For 17 crystals of space group Cm I computed the minimum optical phonon frequency, Poisson's ratio and Debye temperature with MACE-MPA-0 in MACE 0.3.16, and the results are collected in the table below.

```
crystal      min. optical phonon at Γ (cm⁻¹)  Poisson's ratio  elastic Debye temperature (K)
Ta3V3B8                                  144             0.23                          741.6
Al6PN5                                   140             0.28                          763.0
Co2NiCu                                  127             0.29                          471.4
ScAl2GaO6                                126             0.30                          649.0
Al5NiCu4                                 105             0.27                          485.2
Zr2Hf4C3N3                                92             0.23                          575.1
Al3GaIn2N6                                91             0.27                          588.0
Zr2Hf3TiN6                                90             0.29                          532.3
Ca2ZnCdO4                                 75             0.36                          327.9
NiPd2Sn4                                  69             0.34                          235.1
Co8Si7Ge                                  59             0.30                          521.2
CoNi2PdSi8                                59             0.39                          390.5
Zr2Ti2SeS7                                39             0.26                          311.5
GaIn5Sb3As3                               37             0.31                          199.4
ZnHg2Se2S                                 25             0.35                          172.2
GeSn2Pb3                                  23             0.38                          109.9
GeSnPb3                                   14             0.38                          103.2
```

There is a general tendency for the Debye temperature to be higher where the minimum optical phonon frequency is higher, with some exceptions. The trend breaks for Co2NiCu relative to Al3GaIn2N6, where a higher minimum optical phonon frequency (127 cm⁻¹ rather than 91 cm⁻¹) comes with a Debye temperature that is lower, namely 471.4 K rather than 588.0 K. Looking at the minimum optical phonon frequency, the extremes are Ta3V3B8 at 144 cm⁻¹ and GeSnPb3 at 14 cm⁻¹.

Calculations like these do not tell us whether all of these crystals can actually be made, and some of them exist only on paper.